Sheets that contain oxygen and their minimum direct gap and electron affinity

The following table contains calculated values: the minimum direct gap and electron affinity of 6 sheets that contain oxygen, obtained with LDA in CP2K. All structures were first relaxed with rev-vdW-DF2, and the calculations were then performed on them.

| crystal | form | minimum direct gap (eV) | electron affinity (eV) |
|---|---|---|---|
| PbSeO3 | 2 layers | 3.1 | 3.1 |
| AgPb4ClO4 | 2 layers | 2.3 | 3.3 |
| Tl4O3 | single layer | 1.2 | 3.9 |
| TiGeO3 | 2 layers | 1.7 | 4.1 |
| V2PbO6 | 2 layers | 1.9 | 5.9 |
| MoO3 | 2 layers | 2.5 | 7.1 |

MoO3 shows the largest electron affinity in the table (7.1 eV), while the smallest belongs to PbSeO3 (3.1 eV). For this set, the minimum direct gap and the electron affinity appear to be unrelated.